# The surface energy, work function and mean nearest-neighbour distance of films with (100) faces

For 11 films with (100) faces, the surface energy, work function and mean nearest-neighbour distance were calculated with r2SCAN using VASP 6.6.1, and the results are collected in the following table.

| crystal | crystal structure | film | surface energy (J/m²) | work function (eV) | mean nearest-neighbour distance (Å) |
|---|---|---|---|---|---|
| Ga2Te5(100) | I4/m | 3.9 Å | 0.354 | 5.8 | 2.676 |
| GaIn2Te3(100) | C2/m | 6.4 Å | 0.354 | 4.7 | 2.911 |
| NaGa4(100) | I4/mmm | 8.4 Å | 0.673 | 3.9 | 2.675 |
| LaIrGe3(100) | I4mm | 4.4 Å | 1.109 | 4.3 | 2.607 |
| NbAs2(100) | C2/m | 8.1 Å | 1.497 | 4.8 | 2.623 |
| TiNbSi2Ge2(100) | C2 | 6.4 Å | 1.802 | 4.3 | 2.569 |
| YRh2Si2(100) | I4/mmm | 8.0 Å | 2.083 | 4.2 | 2.485 |
| AlNi(100) | C2/m | 16.0 Å | 2.127 | 4.5 | 2.428 |
| HfSi(100) | Pnma | 13.7 Å | 2.623 | 2.7 | 2.553 |
| MgAlB4(100) | Immm | 4.6 Å | 2.748 | 4.7 | 1.908 |
| IrW(100) | Pmma | 8.9 Å | 2.813 | 5.0 | 2.632 |

On the whole, a higher surface energy goes with a smaller mean nearest-neighbour distance in this table. IrW(100) and YRh2Si2(100) run against this tendency: the surface energy of IrW(100) is higher (2.813 J/m² against 2.083 J/m²), yet its mean nearest-neighbour distance is larger (2.632 Å against 2.485 Å). A mean surface energy of 0.460 J/m² is found for the 3 crystals that contain gallium, compared with 2.100 J/m² for the others.